We calculated the lattice parameter a and density of 15 crystals of space group I-42d that contain phosphorus with PET-OMat-S in UPET. The table collects the results.

| crystal | a (Å) | density (g/cm³) |
|---|---|---|
| SiPbP2 | 6.680 | 5.3 |
| NaPN2 | 4.990 | 3.1 |
| AgPN2 | 4.911 | 6.1 |
| AlInP2 | 5.727 | 3.6 |
| ZnSiP2 | 5.414 | 3.3 |
| CuGeP2 | 5.387 | 4.3 |
| In2AsP | 6.075 | 5.0 |
| GaInP2 | 5.741 | 4.4 |
| ZnGeP2 | 5.499 | 4.1 |
| CuPN2 | 4.502 | 5.2 |
| MgPbP2 | 6.016 | 4.5 |
| Ga2AsP | 5.629 | 4.6 |
| GePbP2 | 6.744 | 5.7 |
| MgSnP2 | 5.937 | 3.3 |
| MgSiP2 | 5.761 | 2.2 |

In this set, the lattice parameter a does not follow the density in any clear way. AgPN2 has the highest density in the table (6.1 g/cm³), and MgSiP2 has the lowest density (2.2 g/cm³).